For this table I ran UPET 0.3.1 with PET-OMAD-S on 11 crystals that contain arsenic and took their elastic constant C11, elastic constant C12 and mean nearest-neighbour distance from the output.

```
crystal,C11 (GPa),C12 (GPa),mean nearest-neighbour distance (Å)
TaWMoAs3 (P-6m2),256.0,111,2.5530
Ga2InAsP2 (P4mm),134.2,63,2.4932
AlIn3As2P2 (R3m),107.3,42,2.4994
Bi4SbAs3 (R3m),84.6,31,2.8468
Ga7SbAs6 (R3m),112.8,35,2.4616
Al2AsP (R-3m),145.5,59,2.5430
In5Sb2As3 (I-4m2),79.9,23,2.7000
Al5SbAs2P2 (R3m),117.2,47,2.4248
YAs (rock salt),196.9,29,2.8747
Al7SbAs6 (I-4m2),114.9,28,2.4780
K2TaAsO6 (Fm-3m),394.4,81,2.0593
```

- I get the highest elastic constant C12 for TaWMoAs3 (111 GPa) and the lowest elastic constant C12 for In5Sb2As3 (23 GPa).
- I see a general trend: a higher elastic constant C11 usually comes with a higher elastic constant C12.
- An exception I noticed is YAs: its elastic constant C11 of 196.9 GPa is above the 107.3 GPa of AlIn3As2P2, but its elastic constant C12, 29 GPa, is lower than the 42 GPa I get for AlIn3As2P2.